# Computed band gaps across crystals that contain caesium

For 12 crystals that contain caesium I computed the band gaps with HSE06 in VASP 6.6.1, and the results are collected in the table below. The crystal structures were relaxed beforehand with PBE. The mean atomic mass is included for reference and follows from the formula, not from any calculation.

```
crystal       structure  mean atomic mass (u)  band gap (eV)
Cs2GePbI6        P4/mmm                 130.7           1.46
Cs2InAgI6         Fm-3m                 125.0           0.16
CsYZnTe3           Cmcm                 111.7           2.23
Cs2AgAuI3Cl3       Fmm2                 105.8           1.58
Cs2IF            P4/mbm                 102.9           4.11
Cs2PdBr4         P4/mmm                  98.8           2.86
Cs5RbCl6           P2/m                  80.2           6.30
CsReS4         I4_1/amd                  74.6           1.81
CsRbTiCl6         F-43m                  53.2           3.60
CsRbScInF6        F-43m                  49.2           5.03
CsAlO2            Fd-3m                  48.0           5.90
CsLi3O2           P-3m1                  31.0           3.31
```

Cs5RbCl6 has the largest band gap in the table at 6.30 eV, while Cs2InAgI6 has the smallest at 0.16 eV. On the whole, a larger band gap goes along with a lower mean atomic mass in this set.

The trend breaks for Cs5RbCl6 relative to CsLi3O2, where a larger band gap (6.30 eV rather than 3.31 eV) comes with a mean atomic mass that is higher, namely 80.2 u rather than 31.0 u. The mean band gap is 4.98 eV over the 3 crystals that contain rubidium and 2.60 eV over the others.